Results for crystals that contain oxygen: refractive index, band gap and maximum zone-centre phonon frequency without LO shift

Below are 8 crystals that contain oxygen with their refractive index, band gap and maximum zone-centre phonon frequency without LO shift. All values come from r2SCAN calculations run in the unnamed plane-wave code.

```
crystal,long-wavelength refractive index,band gap (eV),"max. phonon at Γ, no LO shift (cm⁻¹)"
CO2 (P6_222),1.8,7.1,1261
TiGeO4 (P6_3mc),1.6,4.9,1053
Sr3V2O8 (R-3m),1.9,4.1,900
CaTi2PbO6 (P4mm),2.4,2.4,857
GaCuO2 (P6_3/mmc),2.3,1.3,767
KTaO2 (P6_3/mmc),2.7,1.5,653
Ba2SnO4 (I4/mmm),2.0,3.5,605
Li2MgZrO4 (I-4m2),1.9,3.7,546
```

- Sorting by band gap roughly reverses the order by refractive index: a larger band gap mostly goes with a lower refractive index.
- The tendency does not hold for CO2 and TiGeO4. With a band gap of 7.1 eV against 4.9 eV, CO2 still has a refractive index of 1.8, which is higher than the 1.6 of TiGeO4.
- At the two ends of the refractive index range are KTaO2, with 2.7, and TiGeO4, with 1.6.